### Crystals of space group Fm-3m and their calculated maximum zone-centre phonon frequency without LO shift and formation energy

For 14 crystals of space group Fm-3m, the maximum zone-centre phonon frequency without LO shift and formation energy given below were obtained from PBEsol calculations performed in VASP 6.6.1.

| crystal | max. phonon at Γ, no LO shift (cm⁻¹) | formation energy (eV/atom) |
|---|---|---|
| Hf3Sn | 160.9 | −0.08 |
| Ti3Sn | 249.6 | −0.24 |
| RbLi2BiI6 | 129.1 | −0.77 |
| K2SnI6 | 162.2 | −1.02 |
| Cs2PdI6 | 200.7 | −1.02 |
| Na6CdI8 | 176.8 | −1.28 |
| K2NbBiO6 | 801.4 | −1.91 |
| TaNbAg2O6 | 944.1 | −1.95 |
| Ba2SrSeO6 | 721.2 | −2.25 |
| Cs2TaNbO6 | 764.1 | −2.46 |
| K2TaVO6 | 866.7 | −2.48 |
| Ba2MnWO6 | 755.2 | −2.53 |
| Ca2AlSbO6 | 877.2 | −2.60 |
| Ba2YSbO6 | 758.1 | −2.83 |

Across the table, formation energy and maximum zone-centre phonon frequency without LO shift tend to run in opposite directions: crystals with a higher formation energy mostly have a lower maximum zone-centre phonon frequency without LO shift. TaNbAg2O6 and Ba2YSbO6 run counter to this trend. The formation energy is −1.95 eV/atom for TaNbAg2O6 and −2.83 eV/atom for Ba2YSbO6, whereas the maximum zone-centre phonon frequency without LO shift is 944.1 cm⁻¹ and 758.1 cm⁻¹, so that the maximum zone-centre phonon frequency without LO shift of TaNbAg2O6 is higher despite its higher formation energy. The formation energy of Hf3Sn, −0.08 eV/atom, is the highest formation energy in the set. At the other end lies Ba2YSbO6, with −2.83 eV/atom. For the 8 crystals that contain oxygen, the formation energy averages −2.38 eV/atom. The other crystals average −0.73 eV/atom.